The densities of states near the Fermi level below were calculated for 13 crystals that contain aluminium with r2SCAN, using VASP 6.6.1. Structures were relaxed beforehand with PBEsol. The mean atomic mass is not a calculated result. It follows from the formula. Whether each of these crystals can be made is not shown by such calculations, and some are known only on paper.

| crystal | structure | mean atomic mass (u) | DOS within 0.2 eV of the Fermi level (states/eV per atom) |
|---|---|---|---|
| TaAl2Ni | I4/mmm | 73.4 | 0.774 |
| NbCr2AlSe6 | R3 | 69.8 | 0.247 |
| TiTaAlC | P-3m1 | 67.0 | 0.257 |
| AlFeBi2O6 | C2/m | 59.7 | 0.252 |
| AlGaCo2 | P4/mmm | 53.6 | 0.451 |
| Sr2Al5Ga3 | P2 | 51.9 | 0.209 |
| Al2Co5 | R-3m | 49.8 | 0.719 |
| Al3Ag | R-3m | 47.2 | 0.335 |
| MnAl2Cu | P4/mmm | 43.1 | 0.387 |
| Al2CoNi | Pmc2_1 | 42.9 | 0.623 |
| Al5CoNi4 | P4/mmm | 42.9 | 0.448 |
| TiAl6Mo | P4/mmm | 38.2 | 0.250 |
| Al5CoCu | Cm | 36.8 | 0.411 |

In this table, mean atomic mass and density of states near the Fermi level show no clear relation. Of all entries, TaAl2Ni has the highest density of states near the Fermi level (0.774 states/eV per atom) and Sr2Al5Ga3 the lowest (0.209 states/eV per atom). Mean atomic mass barely separates MnAl2Cu from Al2CoNi (43.1 u, 42.9 u). Density of states near the Fermi level does: 0.387 states/eV per atom against 0.623 states/eV per atom.